Table 1 lists the transverse speed of sound, density of states near the Fermi level and longitudinal speed of sound of 6 crystals that contain titanium, calculated at the WC level with SIESTA 5.4.2.

```
crystal  structure  transverse speed of sound (km/s)  DOS within 0.2 eV of the Fermi level (states/eV per atom)  longitudinal speed of sound (km/s)
TiC      rock salt                             6.201                                                        0.2                               10.25
TiN      rock salt                             6.034                                                        0.4                               10.18
Ti3NbN4      Pm-3m                             5.701                                                        0.4                                9.60
TiCuO2        R-3m                             2.982                                                        0.6                                6.57
TiIn        P4/mmm                             2.861                                                        0.8                                5.08
Ti2CdPb       Pmmm                             2.316                                                        0.8                                4.30
```

Crystals with a higher transverse speed of sound tend to have a lower density of states near the Fermi level.